Here are 10 crystals of space group P31m. The columns show volume per atom and density. These are calculated values. The method is MACE-MPA-0+D3(BJ), and the program is MACE. The mean atomic mass is known from the formula alone. The calculations do not produce it.

| crystal | mean atomic mass (u) | volume per atom (Å³) | density (g/cm³) |
|---|---|---|---|
| B6P5N | 19 | 10.838 | 2.984 |
| Mg5ZnO6 | 24 | 11.854 | 3.302 |
| Al2Ga9InSe3S9 | 55 | 23.273 | 3.929 |
| GeSiC2 | 31 | 11.503 | 4.502 |
| Al3In3Sb2AsP3 | 70 | 25.698 | 4.506 |
| AlGa2In3As3P3 | 69 | 24.303 | 4.718 |
| ScAl2Ga3N6 | 33 | 11.463 | 4.734 |
| AlGa2In9Se12 | 89 | 28.895 | 5.142 |
| Ga6As5N | 67 | 20.531 | 5.439 |
| Si3Ge6SnPb2 | 88 | 25.294 | 5.762 |

There is a trend here. Where the volume per atom is larger, the mean atomic mass is mostly higher as well. An exception is Mg5ZnO6 compared with ScAl2Ga3N6. Its volume per atom is larger: 11.854 Å³ versus 11.463 Å³. Its mean atomic mass is lower: 24 u versus 33 u.